**Computed minimum direct gaps for crystals that contain tin**

What follows are the calculated minimum direct gaps of 12 crystals that contain tin. The method was PBEsol, and the program was CP2K 2026.2. Before these calculations, the structures had already been relaxed with PBE. Unlike the other columns, the mean atomic mass is not a calculated value. It is read off the formula.

| crystal | structure | mean atomic mass (u) | minimum direct gap (eV) |
|---|---|---|---|
| Ba2SrZr2SnO9 | P3m1 | 54 | 3.994 |
| BaSrHfSnO6 | F-43m | 62 | 3.643 |
| Mg2SiSnO6 | R3 | 29 | 3.388 |
| Si4SnC5 | R3m | 29 | 2.401 |
| WSnO5 | I4mm | 55 | 2.011 |
| KScSn2O6 | P4/mmm | 42 | 1.676 |
| SrSnO3 | P4/mbm | 51 | 1.667 |
| Zn4SnS5 | I-4m2 | 54 | 1.325 |
| BaSn2PbO6 | Pmm2 | 68 | 1.175 |
| MgSn2O3 | P2_1/m | 52 | 1.104 |
| SrCaSn2O6 | P4/mmm | 46 | 0.990 |
| BaSnO3 | cubic perovskite | 61 | 0.646 |

Sorting the crystals by minimum direct gap does not sort them by mean atomic mass in any recognisable way. At the top of the minimum direct gap scale sits Ba2SrZr2SnO9, with 3.994 eV. At the bottom sits BaSnO3, with 0.646 eV.